# Computed effective hole mass, volume per atom and minimum direct gap of crystals that contain nitrogen

Below are the effective hole mass, volume per atom and minimum direct gap of 15 crystals that contain nitrogen, all calculated with r2SCAN using the unnamed code.

| crystal | hole mass (mₑ) | volume per atom (Å³) | minimum direct gap (eV) |
|---|---|---|---|
| Sc3GaN4 (P-43m) | 2.43 | 13.7 | 2.4 |
| YIn4N5 (C2/m) | 0.51 | 13.0 | 1.0 |
| Sc4InBN6 (P3m1) | 0.64 | 13.4 | 1.1 |
| Y2ScGaN4 (R-3m) | 0.58 | 12.5 | 1.8 |
| Lu3Si5N9O (Pbcm) | 0.96 | 11.6 | 3.7 |
| LaHfNO2 (Pmma) | 0.63 | 14.1 | 1.7 |
| Hf3N2O3 (Cmcm) | 0.95 | 13.9 | 3.9 |
| Al3Ga2BN6 (P3m1) | 0.78 | 10.0 | 3.5 |
| LaHfNO2 (Imma) | 0.53 | 13.9 | 2.7 |
| Sc2AlN3 (R3) | 0.54 | 12.4 | 2.7 |
| YSc2N3 (P2_1/m) | 0.36 | 12.5 | 0.4 |
| Y7AlN8 (Cm) | 0.49 | 16.4 | 1.9 |
| Y6AlInN8 (C2/m) | 0.69 | 13.6 | 1.3 |
| Mg3Al2N4 (C2/c) | 0.81 | 10.8 | 3.5 |
| LuYSc8Ga2N12 (C2/m) | 0.36 | 11.6 | 0.7 |

The minimum direct gap is largest for Hf3N2O3 (3.9 eV) and smallest for YSc2N3 (0.4 eV). Crystals with a larger minimum direct gap mostly have a larger effective hole mass as well. An exception to this is LaHfNO2 (Imma). Its minimum direct gap (2.7 eV) is larger than that of Y6AlInN8 (1.3 eV), yet its effective hole mass (0.53 mₑ) is smaller than the 0.69 mₑ of Y6AlInN8.